Point defects in crystals that contain oxygen: calculated distance to the site's neighbours and maximum atomic spin moment

The following values of distance to the site's neighbours and maximum atomic spin moment for 12 point defects in crystals that contain oxygen are calculated, not measured. The calculations used PBE as implemented in VASP 6.6.1.

\begin{tabular}{lrrrr}
\hline
crystal & crystal structure & defect & mean distance to neighbours (Å) & max. spin moment of an atom (μB) \\
\hline
ZrTi3O8 & P2/m & N-doped, cell of 24 atoms & 2.098 & 0.5 \\
BaTiO3 & R3m & 4.76\% N & 1.993 & 0.5 \\
AlGaO3 & C2/m & 5.56\% N & 2.010 & 0.4 \\
TaCrO4 & Cmmm & Hf-doped, cell of 24 atoms & 2.075 & 2.6 \\
CoNiO2 & R-3m & Cl-doped, cell of 28 atoms & 2.353 & 2.3 \\
BiFeO3 & R3c & Co-doped, cell of 30 atoms & 2.058 & 3.7 \\
ZrO2 & C2/m & 25\% Y & 2.279 & 0.2 \\
NiO & R-3m & Au-doped, −3\% biaxial strain in the (0001) plane, cell of 28 atoms & 2.323 & 1.3 \\
HfO2 & P2\_1/c & Cu-doped, cell of 24 atoms & 2.167 & 0.4 \\
MnFe2O4 & I4\_1/amd & Cr-doped, cell of 28 atoms & 2.013 & 3.8 \\
Al2O3 & R-3 & Ce-doped, cell of 40 atoms & 2.273 & 1.0 \\
LiIO3 & P6\_3 & Ti-doped, cell of 30 atoms & 1.799 & 0.2 \\
\hline
\end{tabular}

Cl-doped CoNiO2 has the largest distance to the site's neighbours in the table, at 2.353 Å, while Ti-doped LiIO3 has the smallest, at 1.799 Å. The distance to the site's neighbours shows no obvious dependence on the maximum atomic spin moment across the table.